## Elastic constant C44, formation energy and bulk modulus of crystals of space group P-4m2

The following table holds calculated elastic constant C44, formation energy and bulk modulus for 10 crystals of space group P-4m2. UPET was used with PET-OMat-S for all of them.

```
crystal	C44 (GPa)	formation energy (eV/atom)	bulk modulus (GPa)
V3Fe3Co2	98.2	-0.08	193.02
Co3Ni3Cu2	112.5	0.10	184.84
Sc2Fe3Ru3C2	80.4	-0.23	166.55
Ti4Ni3P8	85.8	-0.81	139.83
CdSnN2	69.1	0.21	116.85
Y2MnIrPb2	18.6	-0.33	70.35
Li2HfCoP2	23.8	-0.69	60.73
La2AgAuSb4	35.2	-0.76	60.22
AlGa2InSb4	32.0	-0.12	41.84
HgZnTe2	24.5	-0.31	37.01
```

No crystal in the table has an elastic constant C44 above that of Co3Ni3Cu2, which is 112.5 GPa. No crystal has one below that of Y2MnIrPb2, which is 18.6 GPa. As a rule, a higher bulk modulus goes with a higher elastic constant C44 in this table. An exception is Y2MnIrPb2. Its bulk modulus of 70.35 GPa is higher than the 41.84 GPa of AlGa2InSb4. Its elastic constant C44 of 18.6 GPa is lower than the 32.0 GPa of AlGa2InSb4. Calculations of this kind do not show whether all of these crystals can be made. Some of them exist only on paper.